# Calculated formation energy and density of states near the Fermi level of crystals that contain niobium

This table gives the formation energy and density of states near the Fermi level of 19 crystals that contain niobium as calculated with PBEsol in GPAW. Unlike the other columns, the mean atomic mass needs no calculation. It is fixed by the chemical formula.

| crystal | formation energy (eV/atom) | DOS within 0.2 eV of the Fermi level (states/eV per atom) | mean atomic mass (u) |
|---|---|---|---|
| TaNbP2 (Pmm2) | -1.07 | 0.18 | 84 |
| NbWSi2Ge2 (C2/m) | -0.36 | 0.26 | 80 |
| SrTaNb2O6 (Amm2) | -2.38 | 0.32 | 55 |
| SrCaNbFeO6 (F-43m) | -2.58 | 0.37 | 37 |
| NbIr3 (Cu3Au type) | -0.62 | 0.39 | 167 |
| ZrNbSi2N4 (Cmmm) | -0.55 | 0.39 | 37 |
| ZrNb2WN4 (P3m1) | -1.18 | 0.40 | 65 |
| TaNb3N4 (Pmmm) | -1.17 | 0.42 | 64 |
| Nb3GeN (Cmcm) | -0.88 | 0.49 | 73 |
| NbVNi6 (C2/m) | -0.29 | 0.53 | 62 |
| TaNbMo3 (Cm) | -0.13 | 0.54 | 112 |
| Nb2B (I4/mcm) | -0.50 | 0.57 | 66 |
| NbMoN2 (R-3m) | -0.71 | 0.65 | 54 |
| ScNbPb4 (I422) | -0.02 | 0.71 | 161 |
| Nb3Co3Si2GeSn (Pm) | -0.34 | 0.84 | 70 |
| Nb3Al2Mo3 (R32) | -0.23 | 0.95 | 78 |
| Nb3V3Si2 (R32) | -0.42 | 1.41 | 61 |
| HfNb (R-3m) | 0.23 | 1.42 | 136 |
| Nb6InSn (Pm-3) | -0.12 | 1.48 | 99 |

The formation energy and the density of states near the Fermi level move mostly in the same direction: a higher formation energy usually goes with a higher density of states near the Fermi level. Compare NbWSi2Ge2 with TaNb3N4: although NbWSi2Ge2 has the higher formation energy, -0.36 eV/atom as opposed to -1.17 eV/atom, its density of states near the Fermi level (0.26 states/eV per atom) is lower than that of TaNb3N4 (0.42 states/eV per atom).